The table lists the net spin moment per atom and degree of spin polarisation near the Fermi level of 6 crystals of two elements, calculated with PBE in CP2K. Lattice parameters and atomic positions were fixed at the values from a PBEsol relaxation. Unlike the calculated columns, the mean atomic mass comes from the formula.

```
crystal	structure	net moment per atom (μB)	mean atomic mass (u)	degree of spin polarisation (%)
TiP	P6_3/mmc	0.120	39.4	17
CoSi	Pmmn	0.201	43.5	13
FeCo3	Cu3Au type	1.873	58.2	66
TiAs	P6_3/mmc	0.166	61.4	11
Co2Ru	CdI2 type	1.001	73.0	26
FePd3	Cu3Au type	1.089	93.8	44
```

Values of degree of spin polarisation near the Fermi level range from 11 % for TiAs to 66 % for FeCo3. In most cases, the higher the degree of spin polarisation near the Fermi level, the larger the net spin moment per atom. Compared with CoSi, TiP has a higher degree of spin polarisation near the Fermi level (17 % versus 13 %) and yet a smaller net spin moment per atom (0.120 μB versus 0.201 μB).